Below are the defect formation energy and gap between filled and empty levels of 6 point defects in crystals that contain oxygen. We calculated them with PBE, using Quantum ESPRESSO 7.5.

```
crystal     crystal structure                                      defect  defect formation energy (eV)  gap between filled and empty levels (eV)
SiO2                   P3_121           Li interstitial, cell of 28 atoms                          1.37                                     0.000
ScAl2GaO6                  R3  Al vacancy (site 1 of 2), cell of 39 atoms                         11.96                                     0.000
Mg2GeSnO6                  R3                Sn vacancy, cell of 39 atoms                          9.74                                     0.000
Cs2TiGe3O9             P6_3/m                Ge vacancy, cell of 29 atoms                         10.14                                     0.000
BaZrO3       cubic perovskite         Ba-on-Zr antisite, cell of 35 atoms                          9.27                                     3.400
NaLiTa2O6                  R3         Li-on-Na antisite, cell of 40 atoms                         -0.26                                     3.420
```

Of all the crystals here, the Al vacancy in ScAl2GaO6 has the highest defect formation energy: 11.96 eV. At the other end sits the Li-on-Na antisite in NaLiTa2O6, with -0.26 eV. Compare the defect formation energy with the gap between filled and empty levels. In most cases the crystal whose defect formation energy is higher has the smaller gap between filled and empty levels. The Ba-on-Zr antisite in BaZrO3 is an exception. Its defect formation energy is higher than that of the Li interstitial in SiO2 (9.27 eV against 1.37 eV). Yet its gap between filled and empty levels is larger: 3.400 eV against 0.000 eV.

These are neutral defects. The pure elements serve as the source and sink of atoms for their energies.